Calculated elastic constant C44, Poisson's ratio and elastic constant C11 for crystals of space group P4/mmm

Below are elastic constant C44, Poisson's ratio and elastic constant C11 for 10 crystals of space group P4/mmm. Every value comes from SevenNet-l3i5 calculations done in SevenNet.

```json
[
  {"crystal": "NiPtRu2", "C44 (GPa)": 95.79, "Poisson's ratio": 0.36, "C11 (GPa)": 287.98},
  {"crystal": "TiCo2RuSi8", "C44 (GPa)": 73.10, "Poisson's ratio": 0.39, "C11 (GPa)": 203.71},
  {"crystal": "ZrSnPb2O6", "C44 (GPa)": 64.63, "Poisson's ratio": 0.29, "C11 (GPa)": 246.91},
  {"crystal": "Sr2TaRuO6", "C44 (GPa)": 54.44, "Poisson's ratio": 0.32, "C11 (GPa)": 314.91},
  {"crystal": "Rb2Hf2O5", "C44 (GPa)": 37.94, "Poisson's ratio": 0.29, "C11 (GPa)": 169.72},
  {"crystal": "Ca6GeSnO2", "C44 (GPa)": 36.51, "Poisson's ratio": 0.26, "C11 (GPa)": 106.27},
  {"crystal": "ZnCdSn2O4", "C44 (GPa)": 25.82, "Poisson's ratio": 0.40, "C11 (GPa)": 170.84},
  {"crystal": "NaAuO", "C44 (GPa)": 16.12, "Poisson's ratio": 0.28, "C11 (GPa)": 52.53},
  {"crystal": "Cu6SnSb", "C44 (GPa)": 13.67, "Poisson's ratio": 0.42, "C11 (GPa)": 154.21},
  {"crystal": "NaAu2N", "C44 (GPa)": 4.58, "Poisson's ratio": 0.38, "C11 (GPa)": 234.40}
]
```

Looking down the Poisson's ratio column, the values run from 0.26 for Ca6GeSnO2 to 0.42 for Cu6SnSb. Plotted against each other, elastic constant C11 and Poisson's ratio scatter without a clear trend in this set. Those that contain oxygen, 6 in number, average a Poisson's ratio of 0.31. For the other crystals the mean is 0.39. Whether every crystal listed here can actually be made is not settled by calculations like these, and some are known only on paper.